Crystals of three elements: calculated mean nearest-neighbour distance, minimum direct gap and effective hole mass

The following table contains calculated values of the mean nearest-neighbour distance, minimum direct gap and effective hole mass for 7 crystals of three elements. The calculations were performed in GPAW 26.7.0 with PBEsol. The mean atomic mass is not a calculated result. It follows directly from the chemical formula.

```
crystal    structure  mean atomic mass (u)  mean nearest-neighbour distance (Å)  minimum direct gap (eV)  hole mass (mₑ)
Al3Ga4As7         P1                 63.16                               2.4606                     1.03           0.144
GaInP2          P3m1                 61.62                               2.4228                     0.69           0.173
K3TeF          Pm-3m                 52.78                               2.8228                     2.48           0.656
Sr2ZrO4       I4/mmm                 47.21                               2.1573                     3.27           1.487
ZrSnO4          Cmmm                 45.66                               2.0741                     2.20           1.685
NbBO4       I4_1/amd                 27.95                               1.5635                     2.79           1.805
Si3SnO8         P3m1                 27.58                               1.6406                     3.26           2.146
```

The data indicate that mean atomic mass and mean nearest-neighbour distance tend to increase together. A higher mean atomic mass is mostly accompanied by a larger mean nearest-neighbour distance. This does not hold for Al3Ga4As7 and K3TeF. The mean atomic mass is 63.16 u for Al3Ga4As7 and 52.78 u for K3TeF, whereas the mean nearest-neighbour distance is 2.4606 Å for Al3Ga4As7 and 2.8228 Å for K3TeF, so that the mean nearest-neighbour distance of Al3Ga4As7 is smaller. The largest mean nearest-neighbour distance in the table belongs to K3TeF (2.8228 Å). The smallest belongs to NbBO4 (1.5635 Å).